The table below gives the density, lattice parameter c, volume per atom and density of states near the Fermi level of 10 crystals with the hcp structure, calculated with MS2 in GPAW 26.7.0.

```
crystal	density (g/cm³)	c (Å)	volume per atom (Å³)	DOS within 0.2 eV of the Fermi level (states/eV per atom)
Pt	21.559	4.70	15.03	1.663
Nb	8.439	5.19	18.28	1.355
Fe	9.361	3.85	9.91	1.156
Zr	6.535	5.15	23.18	0.952
Ti	4.619	4.63	17.21	0.902
Ru	12.562	4.25	13.36	0.781
Hf	13.679	4.99	21.67	0.732
Cu	9.302	4.13	11.34	0.322
Ag	10.685	4.74	16.76	0.281
Cd	8.926	5.60	20.91	0.214
```

On the whole, a larger volume per atom goes with a larger lattice parameter c. Compare Zr with Cd: the volume per atom is 23.18 Å³ for Zr and 20.91 Å³ for Cd, so larger for Zr, whereas the lattice parameter c of Zr, 5.15 Å, is smaller than that of Cd, 5.60 Å. The values of volume per atom span the interval between Fe, with 9.91 Å³, and Zr, with 23.18 Å³.